Worked example on crystals that contain tungsten: Poisson's ratio, Debye temperature, longitudinal speed of sound and minimum optical phonon frequency

The table below listed the Poisson's ratio, Debye temperature, longitudinal speed of sound and minimum optical phonon frequency of 7 crystals that contain tungsten, all calculated with PET-OMAD-S+D3(BJ) in UPET.

| crystal | Poisson's ratio | elastic Debye temperature (K) | longitudinal speed of sound (km/s) | min. optical phonon at Γ (cm⁻¹) |
|---|---|---|---|---|
| WMo2Si6 (C222) | 0.227 | 613.43 | 7.333 | 166 |
| W2MoSi6 (C222) | 0.231 | 571.40 | 6.863 | 151 |
| MgZnW2O8 (P2) | 0.324 | 433.71 | 5.620 | 96 |
| LiInW2O8 (P2) | 0.313 | 382.23 | 4.942 | 85 |
| InCuW2O8 (P2) | 0.348 | 368.91 | 5.128 | 86 |
| NaInW2O8 (P2) | 0.333 | 361.61 | 4.948 | 84 |
| InAgW2O8 (P2) | 0.356 | 337.77 | 4.901 | 75 |

When the crystals were compared by minimum optical phonon frequency and by Debye temperature, a higher minimum optical phonon frequency was mostly matched by a higher Debye temperature. Comparing InCuW2O8 with LiInW2O8 gave a counterexample. The minimum optical phonon frequency of InCuW2O8, 86 cm⁻¹, was higher than that of LiInW2O8, 85 cm⁻¹, whereas its Debye temperature, 368.91 K, was lower than the 382.23 K found for LiInW2O8. Reading down the column, we found the highest minimum optical phonon frequency for WMo2Si6 (166 cm⁻¹) and the lowest minimum optical phonon frequency for InAgW2O8 (75 cm⁻¹).